Using PBE as implemented in the unnamed plane-wave code, we computed the volume per atom and density of 8 crystals of three elements. The table below summarizes these values. The mean atomic mass is included for reference and is obtained from the formula alone, not from the calculations.

```
crystal,structure,volume per atom (Å³),density (g/cm³),mean atomic mass (u)
MgPtS3,Amm2,18.48,5.67,63.1
Be3TeSe2,P-4m2,19.08,4.53,52.1
TaSnO,P4/mmm,21.21,8.24,105.2
NaMg6Sb,Amm2,23.94,2.52,36.3
Ta4NiO11,P-31m,13.88,7.17,59.9
ZnSnP2,I-42d,23.24,4.39,61.5
Hf2AlN3,P6_3mc,13.61,8.66,71.0
Mg2Zn3O5,I4/mmm,9.95,5.42,32.5
```

The values of the density span from 2.52 g/cm³, found for NaMg6Sb, to 8.66 g/cm³, found for Hf2AlN3. Crystals with a higher mean atomic mass tend to have a higher density as well. The trend does not hold for ZnSnP2 and Mg2Zn3O5. Although the mean atomic mass of ZnSnP2, 61.5 u, is higher than that of Mg2Zn3O5, 32.5 u, its density is lower, at 4.39 g/cm³ against 5.42 g/cm³. Although the atoms of ZnSnP2 are heavier, it is the less dense of the two, because they take up more room, with a volume per atom of 23.24 Å³ against 9.95 Å³ for Mg2Zn3O5. The 3 crystals that contain magnesium have a mean density of 4.54 g/cm³, while the others average 6.60 g/cm³. With PBE, calculated volumes are usually a little larger than measured ones, so the densities come out slightly low.